## Maximum shift of a host atom and gap between filled and empty levels for a set of oxygen vacancies

Listed here are 12 oxygen vacancies with their maximum shift of a host atom and gap between filled and empty levels, each obtained from an r2SCAN calculation in VASP 6.6.1.

```json
[
  {"crystal": "Si3GeO8", "crystal structure": "C2", "defect": "O vacancy (site 1 of 4), cell of 23 atoms", "max. shift of a host atom (Å)": 0.8, "gap between filled and empty levels (eV)": 5.22},
  {"crystal": "Al2O3", "crystal structure": "R3m", "defect": "O vacancy (site 3 of 3), cell of 34 atoms", "max. shift of a host atom (Å)": 0.7, "gap between filled and empty levels (eV)": 3.96},
  {"crystal": "ScAl2GaO6", "crystal structure": "R3", "defect": "O vacancy (site 2 of 2), cell of 39 atoms", "max. shift of a host atom (Å)": 0.5, "gap between filled and empty levels (eV)": 3.49},
  {"crystal": "B3BiO6", "crystal structure": "C2", "defect": "O vacancy (site 2 of 3), cell of 29 atoms", "max. shift of a host atom (Å)": 0.6, "gap between filled and empty levels (eV)": 3.31},
  {"crystal": "K6Si2O7", "crystal structure": "P2_1/c", "defect": "O vacancy (site 4 of 4), cell of 29 atoms", "max. shift of a host atom (Å)": 0.1, "gap between filled and empty levels (eV)": 2.57},
  {"crystal": "MgAl4CdO8", "crystal structure": "F-43m", "defect": "O vacancy (next to 3 Al and 1 Mg), cell of 27 atoms", "max. shift of a host atom (Å)": 0.1, "gap between filled and empty levels (eV)": 2.36},
  {"crystal": "Na2MoO4", "crystal structure": "spinel", "defect": "O vacancy, cell of 27 atoms", "max. shift of a host atom (Å)": 0.3, "gap between filled and empty levels (eV)": 1.83},
  {"crystal": "MgZn2O3", "crystal structure": "P-3m1", "defect": "O vacancy (next to 6 Zn), cell of 23 atoms", "max. shift of a host atom (Å)": 0.4, "gap between filled and empty levels (eV)": 1.67},
  {"crystal": "YTaO4", "crystal structure": "P2/c", "defect": "O vacancy (4-fold site), cell of 23 atoms", "max. shift of a host atom (Å)": 0.1, "gap between filled and empty levels (eV)": 1.50},
  {"crystal": "ThHf2O6", "crystal structure": "P-31m", "defect": "O vacancy, cell of 26 atoms", "max. shift of a host atom (Å)": 0.1, "gap between filled and empty levels (eV)": 1.45},
  {"crystal": "Zr2HfTiO8", "crystal structure": "I-42m", "defect": "O vacancy (3-fold site), cell of 23 atoms", "max. shift of a host atom (Å)": 0.2, "gap between filled and empty levels (eV)": 0.70},
  {"crystal": "Rh2O3", "crystal structure": "R-3c", "defect": "O vacancy, cell of 39 atoms", "max. shift of a host atom (Å)": 0.1, "gap between filled and empty levels (eV)": 0.46}
]
```

Where the maximum shift of a host atom is larger, the gap between filled and empty levels is usually larger too. Against this trend, the O vacancy in MgZn2O3 has a larger maximum shift of a host atom than the O vacancy in K6Si2O7 (0.4 Å and 0.1 Å), but its gap between filled and empty levels of 1.67 eV is smaller than the 2.57 eV of the O vacancy in K6Si2O7. At 5.22 eV, the gap between filled and empty levels of the O vacancy in Si3GeO8 is the largest in the set, while the O vacancy in Rh2O3 comes lowest with 0.46 eV.